**Point defects in crystals that contain platinum: calculated outward shift of the neighbours, maximum shift of a host atom, maximum gap near the Fermi level and defect formation energy**

The following table gives outward shift of the neighbours, maximum shift of a host atom, maximum gap near the Fermi level and defect formation energy for 13 point defects in crystals that contain platinum. The values were obtained with r2SCAN, as implemented in VASP.

| crystal | crystal structure | defect | mean outward shift of neighbours (Å) | max. shift of a host atom (Å) | max. gap near the Fermi level (eV) | defect formation energy (eV) |
|---|---|---|---|---|---|---|
| ZnPt3O6 | Cmmm | O vacancy (4-fold site), cell of 29 atoms | 0.02 | 0.20 | 0.327 | 3.132 |
| TiPtSn | half-Heusler | Sn vacancy, cell of 23 atoms | 0.01 | 0.03 | 0.344 | 4.407 |
| Ti4PdPt3Ge4 | P-43m | Pd-on-Ge antisite, cell of 24 atoms | 0.09 | 0.10 | 0.366 | 2.539 |
| PtO2 | Pnnm | O vacancy, cell of 23 atoms | −0.08 | 0.09 | 0.434 | 2.816 |
| ZrTiPt2Sn2 | R3m | Pt-on-Ti antisite, cell of 24 atoms | 0.06 | 0.06 | 0.577 | 3.755 |
| ScPtSb | half-Heusler | Sc-on-Sb antisite, cell of 24 atoms | −0.06 | 0.06 | 0.666 | 1.699 |
| PtSnSeS3 | Ima2 | S-on-Pt antisite, cell of 24 atoms | 0.08 | 0.17 | 0.720 | 3.155 |
| Pt2SnSe3S3 | – | S vacancy (site 3 of 3), sheet, cell of 26 atoms | 0.07 | 0.32 | 0.816 | 2.322 |
| Li2PtH4 | I4/mmm | H vacancy, cell of 27 atoms | −0.01 | 0.13 | 0.890 | 1.471 |
| PtSn3SeS7 | R3m | Pt-on-Sn antisite, cell of 24 atoms | −0.17 | 0.17 | 0.972 | −0.014 |
| Hf2AlPt2Sb | I-42d | Sb-on-Al antisite, cell of 24 atoms | 0.08 | 0.08 | 1.111 | 2.155 |
| K2PtC2 | P-3m1 | Pt vacancy, cell of 29 atoms | 0.00 | 0.10 | 1.181 | 2.123 |
| Cs2PtC2 | P-3m1 | Cs vacancy, cell of 29 atoms | 0.13 | 0.41 | 1.408 | 1.807 |

Of the crystals listed, the Cs vacancy in Cs2PtC2 has the largest maximum gap near the Fermi level (1.408 eV) and the O vacancy in ZnPt3O6 the smallest (0.327 eV). The maximum gap near the Fermi level and the defect formation energy tend to run in opposite directions: a larger maximum gap near the Fermi level usually comes with a lower defect formation energy. The S-on-Pt antisite in PtSnSeS3 and the Pd-on-Ge antisite in Ti4PdPt3Ge4 run against this tendency. The maximum gap near the Fermi level is 0.720 eV for the S-on-Pt antisite in PtSnSeS3 and 0.366 eV for the Pd-on-Ge antisite in Ti4PdPt3Ge4, but the defect formation energy of the S-on-Pt antisite in PtSnSeS3, 3.155 eV, is higher than that of the Pd-on-Ge antisite in Ti4PdPt3Ge4, 2.539 eV.

Defect energies are for neutral defects, with atoms exchanged against the pure elements.